For 16 films with (100) faces that contain oxygen we now have ionisation energy, surface energy and mean nearest-neighbour distance, calculated at the PBE level in GPAW. They are all in the table.

| crystal | crystal structure | film | ionisation energy (eV) | surface energy (J/m²) | mean nearest-neighbour distance (Å) |
|---|---|---|---|---|---|
| TeO3(100) | Pnma | 5.3 Å | 8.28 | 1.127 | 1.867 |
| VAlO4(100) | I-4m2 | 3.7 Å | 7.76 | 0.211 | 1.764 |
| CaLaAlO4(100) | I4mm | 5.6 Å | 3.97 | 1.296 | 2.026 |
| CuBiSeO(100) | P4/nmm | 4.0 Å | 3.91 | 0.318 | 2.245 |
| SnO2(100) | rutile | 9.6 Å | 8.02 | 1.081 | 2.051 |
| SiO2(100) | Pna2_1 | 10.3 Å | 6.98 | 1.905 | 1.596 |
| NbVO4(100) | Imm2 | 4.0 Å | 4.26 | 0.371 | 1.839 |
| Sr2HfSnO6(100) | I4/m | 11.5 Å | 6.00 | 1.125 | 2.137 |
| YTaO4(100) | I-4m2 | 8.0 Å | 6.57 | 0.608 | 1.981 |
| CO2(100) | P4_12_12 | 6.1 Å | 9.36 | −0.754 | 1.291 |
| CdSO4(100) | Pmn2_1 | 6.6 Å | 7.62 | 0.308 | 1.618 |
| ZnSnO3(100) | C2/m | 12.6 Å | 6.16 | 0.608 | 1.980 |
| YZnAsO(100) | P4/nmm | 4.0 Å | 4.21 | 0.679 | 2.277 |
| ZrHfO4(100) | Cmmm | 10.3 Å | 6.92 | 1.077 | 2.035 |
| SiGeO4(100) | P2_1 | 4.4 Å | 8.26 | 0.424 | 1.670 |
| Zn3SO2(100) | Imm2 | 6.9 Å | 6.08 | 0.502 | 1.990 |

On the whole, crystals with a larger mean nearest-neighbour distance have a lower ionisation energy, though not every pair follows this. Compare SnO2(100) with NbVO4(100): mean nearest-neighbour distance is 2.051 Å and 1.839 Å, ionisation energy is 8.02 eV and 4.26 eV. So SnO2(100) has the larger mean nearest-neighbour distance but the higher ionisation energy.

TeO3(100) also goes against the trend when compared with SiO2(100). It has the larger mean nearest-neighbour distance, 1.867 Å to 1.596 Å, and still its ionisation energy of 8.28 eV is higher than the 6.98 eV found for SiO2(100). The mean nearest-neighbour distance of TeO3(100) (1.867 Å) is almost that of NbVO4(100) (1.839 Å), while the ionisation energy is 8.28 eV for TeO3(100) and 4.26 eV for NbVO4(100).